## Crystals that contain manganese: elastic constant C11, density and maximum zone-centre phonon frequency without LO shift

For this report, 10 crystals that contain manganese were studied. Their elastic constant C11, density and maximum zone-centre phonon frequency without LO shift, as calculated with SevenNet-l3i5 in SevenNet 0.13.0, are shown in the table. It should be said that the mean atomic mass is taken from the formula and not from the calculations.

```
crystal        structure  mean atomic mass (u)  C11 (GPa)  density (g/cm³)  max. phonon at Γ, no LO shift (cm⁻¹)
Mn2Ni4HgGe          R-3m                    77     205.94             9.90                                241.99
Ti2MnRu           P4/mmm                    63     236.34             7.38                                283.64
MnCu3N            P4/mmm                    52     281.53             7.53                                725.54
MnAlCoNi            P4mm                    50     227.11             7.11                                354.04
HfTiMn2O6             R3                    43     261.20             6.06                                639.90
BaMnCu2           P4/mmm                    80      53.95             6.71                                212.04
MnHgSi      half-Heusler                    95     112.37             7.67                                170.70
ZrHfMn2Si2         P-62m                    73     190.20             7.91                                383.81
La2Mn2O7           Fd-3m                    45     251.41             5.91                                537.61
MnFe2Ni9          P4/mmm                    58     228.54             8.66                                273.35
```

Looking at the elastic constant C11, the two ends of the range are MnCu3N with 281.53 GPa and BaMnCu2 with 53.95 GPa. In most cases, a crystal with a higher mean atomic mass has a lower elastic constant C11. Ti2MnRu departs from this tendency: its mean atomic mass is higher than that of MnAlCoNi (63 u against 50 u), yet its elastic constant C11 is higher (236.34 GPa against 227.11 GPa).